In this experiment 9 crystals that contain magnesium were calculated with r2SCAN+rVV10 in VASP 6.6.1, and their effective electron masses are set out below. Before these calculations, all structures were relaxed with r2SCAN. The column of mean atomic mass derives from the formula alone, not from the calculations.

<table>
<tr><th>crystal</th><th>structure</th><th>electron mass (mₑ)</th><th>mean atomic mass (u)</th></tr>
<tr><td>MgNiO2</td><td>R-3m</td><td>1.432</td><td>29</td></tr>
<tr><td>CsMgI3</td><td>P6_3/mmc</td><td>0.580</td><td>108</td></tr>
<tr><td>Mg2SiGeO6</td><td>Cc</td><td>0.437</td><td>25</td></tr>
<tr><td>MgMnO2</td><td>C2/m</td><td>0.375</td><td>28</td></tr>
<tr><td>MgZnSi2As4</td><td>I-4</td><td>0.364</td><td>56</td></tr>
<tr><td>MgSiAsP</td><td>I2_12_12_1</td><td>0.342</td><td>40</td></tr>
<tr><td>MgCdSiGeO6</td><td>R3</td><td>0.322</td><td>33</td></tr>
<tr><td>MgZnO2</td><td>R-3m</td><td>0.309</td><td>30</td></tr>
<tr><td>Mg2Zn5CdO8</td><td>P1</td><td>0.232</td><td>38</td></tr>
</table>

No clear relation between the effective electron mass and the mean atomic mass appears in this table.